Using PBEsol as implemented in VASP, we computed the maximum shift of a host atom, gap between filled and empty levels and outward shift of the neighbours of 9 point defects in crystals that contain hafnium, and the table shows them side by side.

| crystal | crystal structure | defect | max. shift of a host atom (Å) | gap between filled and empty levels (eV) | mean outward shift of neighbours (Å) |
|---|---|---|---|---|---|
| HfSiC2 | P6_3mc | Si-on-C antisite (next to 1 Hf and 3 Si), cell of 32 atoms | 0.7 | 0.603 | 0.29 |
| ZrHfO4 | I4_1/a | Hf vacancy, cell of 23 atoms | 0.4 | 0.000 | 0.28 |
| MgHfO3 | R3c | Hf vacancy, cell of 39 atoms | 0.4 | 0.000 | 0.24 |
| ZrHfTi2O8 | P2 | Hf-on-Ti antisite (site 2 of 2), cell of 24 atoms | 0.1 | 3.280 | 0.11 |
| Ba2ZrHfO6 | P4/mmm | Ba vacancy, cell of 29 atoms | 0.1 | 0.000 | 0.09 |
| ZrHfSe2O2 | Pmm2 | Zr-on-Hf antisite, cell of 24 atoms | 0.0 | 0.662 | 0.00 |
| Zr3HfSi4S4 | I4mm | Si vacancy, cell of 23 atoms | 0.1 | 0.000 | 0.00 |
| ZrHf2TiO8 | Pm | O vacancy (next to 1 Hf, 3 O and 2 Ti), cell of 23 atoms | 0.2 | 0.396 | -0.03 |
| HfTe2 | – | Hf vacancy, sheet, cell of 35 atoms | 0.1 | 0.000 | -0.04 |

As a rule, though not without exceptions, the maximum shift of a host atom is larger where the outward shift of the neighbours is larger. One pair that goes against it is the Hf-on-Ti antisite in ZrHfTi2O8 and the O vacancy in ZrHf2TiO8. Although the Hf-on-Ti antisite in ZrHfTi2O8 has the larger outward shift of the neighbours, 0.11 Å compared with -0.03 Å, its maximum shift of a host atom of 0.1 Å is smaller than the 0.2 Å of the O vacancy in ZrHf2TiO8. The largest outward shift of the neighbours in the table belongs to the Si-on-C antisite in HfSiC2, at 0.29 Å, and the smallest outward shift of the neighbours to the Hf vacancy in HfTe2, at -0.04 Å.